The table lists the Fermi velocities of 13 crystals that contain germanium, which we calculate with PBE in FLEUR. These calculations start from structures that we relax beforehand with PBEsol. We add the mean atomic mass from the formula. It is not a result of the calculations.

| crystal | structure | mean Fermi velocity (×10⁵ m/s) | mean atomic mass (u) |
|---|---|---|---|
| Si2GeC | P-4m2 | 5.084 | 35.20 |
| V2GeO | Cmmm | 2.984 | 47.63 |
| ZrGeN2 | P4/mmm | 6.944 | 47.97 |
| PdGeO2 | P4/mmm | 4.153 | 52.76 |
| Ni2SiGe | Pmm2 | 5.846 | 54.53 |
| NbGe2B | R3m | 6.589 | 62.24 |
| SrAlGe | P-6m2 | 5.992 | 62.41 |
| TiMoGe | R3m | 1.850 | 72.15 |
| NbGe3 | I4/mmm | 4.857 | 77.70 |
| GeSn2C | R3m | 4.319 | 80.52 |
| Ge2Sn | P6/mmm | 12.957 | 87.99 |
| WMoSiGe | P3m1 | 4.184 | 95.13 |
| GeSn | P-3m1 | 4.360 | 95.67 |

The Fermi velocity is highest for Ge2Sn, at 12.957 ×10⁵ m/s, and lowest for TiMoGe, at 1.850 ×10⁵ m/s. For these crystals, the Fermi velocity tells us little about the mean atomic mass: the two show no clear relation.